**Longitudinal speed of sound and minimum optical phonon frequency across crystals of space group C2 that contain oxygen**

Take 10 crystals of space group C2 that contain oxygen. Their longitudinal speed of sound and minimum optical phonon frequency were worked out with MACE-MPA-0 in MACE 0.3.16, and that is what the table shows. The mean atomic mass isn't a result of the calculations. It follows directly from the formula.

| crystal | longitudinal speed of sound (km/s) | mean atomic mass (u) | min. optical phonon at Γ (cm⁻¹) |
|---|---|---|---|
| Si2GeO6 | 5.508 | 25 | 114.8 |
| LuInSi2O7 | 6.523 | 42 | 99.0 |
| LaYSi2O7 | 6.568 | 36 | 69.7 |
| Li3Cu5O4 | 4.832 | 34 | 67.2 |
| ZrSi2GeO8 | 3.666 | 29 | 56.4 |
| Zn2GeO3 | 5.222 | 42 | 86.0 |
| Y3Ta2Al3O14 | 5.757 | 42 | 66.4 |
| Ge2CO6 | 5.644 | 28 | 117.3 |
| Tl3Cu5O4 | 2.180 | 83 | 21.5 |
| ZrWBi2O8 | 4.294 | 68 | 59.9 |

Of all the crystals here, the minimum optical phonon frequency is highest for Ge2CO6 (117.3 cm⁻¹) and lowest for Tl3Cu5O4 (21.5 cm⁻¹). Looking across the table, a higher longitudinal speed of sound tends to come with a higher minimum optical phonon frequency.

An exception is LaYSi2O7: its longitudinal speed of sound is higher than that of Si2GeO6 (6.568 km/s against 5.508 km/s), yet its minimum optical phonon frequency is lower (69.7 cm⁻¹ against 114.8 cm⁻¹). Of the crystals here, 4 contain germanium. Their mean minimum optical phonon frequency is 93.6 cm⁻¹, against 64.0 cm⁻¹ for the others.